The table below gives the maximum zone-centre phonon frequency without LO shift, minimum optical phonon frequency and mean nearest-neighbour distance for 9 crystals of space group I4/mmm that contain aluminium. All values were obtained from r2SCAN calculations carried out in GPAW.

```
crystal	max. phonon at Γ, no LO shift (cm⁻¹)	min. optical phonon at Γ (cm⁻¹)	mean nearest-neighbour distance (Å)
Al2Ru	452	258	2.590
Cr2Al	403	239	2.446
VAl3	399	228	2.651
Al3W	382	192	2.696
TaAl3	367	163	2.715
NbAl3	366	174	2.712
TiAl3	363	206	2.704
BaAl4	326	71	2.875
AlAu2	195	87	2.738
```

Among the crystals considered, BaAl4 has the largest mean nearest-neighbour distance (2.875 Å), whereas Cr2Al has the smallest mean nearest-neighbour distance (2.446 Å). The minimum optical phonon frequency and the mean nearest-neighbour distance are inversely correlated: where the minimum optical phonon frequency is higher, the mean nearest-neighbour distance is usually smaller.

For Al2Ru and Cr2Al the trend is reversed: Al2Ru has the higher minimum optical phonon frequency of the two (258 cm⁻¹ against 239 cm⁻¹), while its mean nearest-neighbour distance is larger (2.590 Å against 2.446 Å). The mean nearest-neighbour distance grows steadily along VAl3 2.651 Å, NbAl3 2.712 Å, TaAl3 2.715 Å, a series in which one element descends through its group while the rest of the composition is unchanged.